Crystals of three elements compared by minimum direct gap, effective hole mass and effective electron mass

Values for minimum direct gap, effective hole mass and effective electron mass of 6 crystals of three elements come from LDA+SOC calculations run in GPAW 26.7.0. All structures had been relaxed with PBE before these runs. The mean atomic mass needs no calculation, just the formula.

| crystal | minimum direct gap (eV) | hole mass (mₑ) | mean atomic mass (u) | electron mass (mₑ) |
|---|---|---|---|---|
| ZrPtGe (half-Heusler) | 1.37 | 0.328 | 119.6 | 1.1 |
| La2Se2S (P-6m2) | 1.38 | 0.427 | 93.6 | 0.9 |
| TaFeSb (half-Heusler) | 1.41 | 1.005 | 119.5 | 0.3 |
| Al4AsP3 (P-4m2) | 1.35 | 0.324 | 34.5 | 0.3 |
| HfPtGe (half-Heusler) | 0.76 | 0.246 | 148.7 | 0.2 |
| Cd4SeS3 (P-43m) | 0.52 | 0.170 | 78.1 | 0.1 |

Order the table by the effective hole mass and the minimum direct gap is in the same order too, for all entries. TaFeSb tops the table in minimum direct gap with 1.41 eV, while Cd4SeS3 sits at the bottom with 0.52 eV.